For 12 films with (11-20) faces, the minimum direct gap and electron affinity given below were calculated with PBEsol using VASP.

| crystal | crystal structure | film | minimum direct gap (eV) | electron affinity (eV) |
|---|---|---|---|---|
| Ga3AlN4(11-20) | P3m1 | 4.7 Å | 1.442 | 4.135 |
| Al2Ga3As5(11-20) | R3m | 8.0 Å | 1.418 | 4.194 |
| Al2GaN3(11-20) | P-3m1 | 5.8 Å | 0.219 | 4.445 |
| YZnPO(11-20) | R-3m | 3.8 Å | 1.940 | 2.963 |
| Zn5Cd3Sn2O10(11-20) | – | 8 Å, Sn at the surface | 1.462 | 4.051 |
| In5As3N2(11-20) | R3m | 7.9 Å | 0.458 | 4.508 |
| GaInSb2(11-20) | P3m1 | 6.7 Å | 0.915 | 4.454 |
| VGaC2(11-20) | R3m | 9.9 Å | 0.700 | 3.949 |
| Na2YBiS4(11-20) | – | 8 Å, Y at the surface | 2.800 | 2.353 |
| B3PN2(11-20) | P3m1 | 5.5 Å | 1.039 | 4.209 |
| La2ZnNiO6(11-20) | R-3 | 8.2 Å | 0.444 | 5.637 |
| CsKBr2(11-20) | P-3m1 | 4.7 Å | 4.418 | 1.744 |

Of the crystals listed, CsKBr2(11-20) has the largest minimum direct gap (4.418 eV) and Al2GaN3(11-20) the smallest minimum direct gap (0.219 eV). Minimum direct gap and electron affinity tend to move in opposite directions, a larger minimum direct gap mostly going with a smaller electron affinity. The tendency does not hold for Al2Ga3As5(11-20) and VGaC2(11-20): the minimum direct gap of Al2Ga3As5(11-20) is larger (1.418 eV against 0.700 eV), while its electron affinity is larger (4.194 eV against 3.949 eV).